For 19 crystals of space group Pmc2_1, the density and volume per atom were calculated with SevenNet-l3i5 using SevenNet and are given below. Unlike the other columns, the mean atomic mass comes directly from the formula, not from the calculations.

\begin{tabular}{lrrr}
\hline
crystal & density (g/cm³) & volume per atom (Å³) & mean atomic mass (u) \\
\hline
PdPtGe2 & 11.023 & 16.826 & 111.7 \\
NiPtGe2 & 10.898 & 15.200 & 99.8 \\
GaNi2Bi & 9.844 & 16.704 & 99.0 \\
NiPt3Si4 & 10.758 & 14.592 & 94.5 \\
Cu2ICl & 5.048 & 23.805 & 72.4 \\
ZnCuSe2 & 5.381 & 22.132 & 71.7 \\
InAuSnO4 & 8.411 & 13.946 & 70.6 \\
BaSrHf2O6 & 7.792 & 14.447 & 67.8 \\
PdRuSi2 & 7.590 & 14.421 & 65.9 \\
MnCrAs2 & 7.278 & 14.646 & 64.2 \\
Ni3PtSi4 & 7.739 & 12.967 & 60.4 \\
InAgSnO4 & 6.959 & 13.818 & 57.9 \\
GaInN2 & 6.404 & 13.778 & 53.1 \\
InCuSnO4 & 6.523 & 13.132 & 51.6 \\
AlInP2 & 3.579 & 23.634 & 50.9 \\
LaNbO4 & 5.779 & 14.167 & 49.3 \\
CoNi3Si4 & 5.949 & 12.119 & 43.4 \\
GaAlN2 & 4.635 & 11.170 & 31.2 \\
B2PN & 3.304 & 8.367 & 16.7 \\
\hline
\end{tabular}

Cu2ICl has the largest volume per atom in the table at 23.805 Å³, while B2PN has the smallest at 8.367 Å³. Crystals with a larger volume per atom tend to have a higher mean atomic mass as well. AlInP2 departs from this trend: its volume per atom of 23.634 Å³ exceeds the 13.946 Å³ of InAuSnO4, yet its mean atomic mass of 50.9 u is lower than the 70.6 u of InAuSnO4. Averaged over the 3 crystals that contain copper, the volume per atom is 19.690 Å³. The remaining crystals average 14.425 Å³. These results say nothing about the synthesis of the crystals, and several of them exist only as computed structures.